We begin with a table of 12 point defects in crystals that contain lithium, giving the distance to the site's neighbours and change in volume per atom of each as calculated with PBE in the program GPAW 26.7.0.

<table>
<tr><th>crystal</th><th>crystal structure</th><th>defect</th><th>mean distance to neighbours (Å)</th><th>change in volume (%)</th></tr>
<tr><td>Ba2NaLiAs2</td><td>P-62m</td><td>Se-doped, cell of 36 atoms</td><td>3.37</td><td>-0.1</td></tr>
<tr><td>Li2ZnSi3</td><td>P3m1</td><td>As-doped, cell of 24 atoms</td><td>2.70</td><td>1.0</td></tr>
<tr><td>Li2ZnCdP2</td><td>P-4m2</td><td>12.5% Pb</td><td>2.72</td><td>9.0</td></tr>
<tr><td>LiYGa4</td><td>P-6m2</td><td>16.7% Hf</td><td>3.11</td><td>-1.1</td></tr>
<tr><td>LiGaTe2</td><td>R3m</td><td>25% Hg</td><td>2.88</td><td>4.2</td></tr>
<tr><td>Li3Sb</td><td>Fm-3m</td><td>16.7% Pb</td><td>2.99</td><td>15.8</td></tr>
<tr><td>LiHgP</td><td>R3m</td><td>12.5% Se, +3% biaxial strain in the (111) plane</td><td>2.85</td><td>1.6</td></tr>
<tr><td>LiGa4Ru</td><td>P4/mmm</td><td>Mn-doped, cell of 24 atoms</td><td>2.59</td><td>-1.0</td></tr>
<tr><td>Li2Se</td><td>antifluorite</td><td>12.5% Zn, +0.5% biaxial strain in the (110) plane</td><td>2.74</td><td>3.1</td></tr>
<tr><td>LiGaS2</td><td>I-42d</td><td>As-doped, cell of 32 atoms</td><td>2.55</td><td>1.4</td></tr>
<tr><td>LiMg2Pt</td><td>R-3m</td><td>25% Pd, +2% biaxial strain in the (111) plane</td><td>2.83</td><td>0.3</td></tr>
<tr><td>Li2FeTe2</td><td>P-4m2</td><td>16.7% W</td><td>2.69</td><td>0.3</td></tr>
</table>

No crystal in the table exceeds the distance to the site's neighbours of Se-doped Ba2NaLiAs2, which is 3.37 Å, and none falls below that of As-doped LiGaS2, which is 2.55 Å. Setting the change in volume per atom against the distance to the site's neighbours, we find no consistent pattern in these crystals.